## Crystals that contain silver and their calculated band gap and volume per atom

For 7 crystals that contain silver, the band gap and volume per atom were obtained from r2SCAN+D3(BJ)-ATM calculations in the unnamed plane-wave code and are collected in the following table. The mean atomic mass was obtained from the formula and not from the calculations.

\begin{tabular}{lrrr}
\hline
crystal & band gap (eV) & mean atomic mass (u) & volume per atom (Å³) \\
\hline
LaAgO2 (P6\_3/mmc) & 3.3 & 70 & 19.296 \\
Ag2O (Pn-3m) & 0.3 & 77 & 17.742 \\
Cd2AgCCl (P4/mmm) & 1.0 & 76 & 18.207 \\
Ag4SO (P-43m) & 1.1 & 80 & 21.293 \\
InCu2Ag (P-6m2) & 0.0 & 87 & 17.498 \\
LiAg3 (Cu3Au type) & 0.0 & 83 & 16.239 \\
Cu2Ag3 (P4/nmm) & 0.0 & 90 & 14.775 \\
\hline
\end{tabular}

On the whole, crystals with a larger volume per atom are found to have a larger band gap. Contrary to this tendency, Ag4SO has a larger volume per atom than LaAgO2 (21.293 Å³ against 19.296 Å³), while its band gap is smaller (1.1 eV against 3.3 eV). For the 3 crystals that contain oxygen, the volume per atom averages 19.444 Å³, against 16.680 Å³ for all other entries. The largest volume per atom in the table is found for Ag4SO (21.293 Å³), and the smallest for Cu2Ag3 (14.775 Å³).